Crystals of two elements compared by minimum direct gaps

The following table collects calculated minimum direct gaps for 12 crystals of two elements. We obtain them with MS2 in GPAW 26.7.0. Before these calculations, the crystal structures were relaxed with PBE. The calculations do not produce the mean atomic mass. It follows from the formula.

```
crystal    structure  minimum direct gap (eV)  mean atomic mass (u)
SiO2          P6_222                     6.14                    20
AlN      zinc blende                     4.36                    20
TiO2            Pnma                     3.61                    27
TiO2        P4_2/mnm                     2.24                    27
TiO2            Pa-3                     2.10                    27
TiO2        I4_1/amd                     2.83                    27
FeF2        P4_2/mnm                     1.55                    31
ZrO2        P4_2/nmc                     4.52                    41
SnO2            Pa-3                     0.95                    50
SnO2        P4_2/nmc                     1.08                    50
GaP      zinc blende                     2.21                    50
SiSn        wurtzite                     0.57                    73
```

The smallest minimum direct gap belongs to SiSn (0.57 eV), the largest minimum direct gap to SiO2 (6.14 eV). Crystals with a higher mean atomic mass mostly have a smaller minimum direct gap.

ZrO2 runs against this tendency: its mean atomic mass is higher than that of TiO2 (P4_2/mnm) (41 u against 27 u), yet its minimum direct gap is larger (4.52 eV against 2.24 eV). Crystals that contain tin, 3 in this table, reach a mean minimum direct gap of 0.87 eV, while the others average 3.28 eV.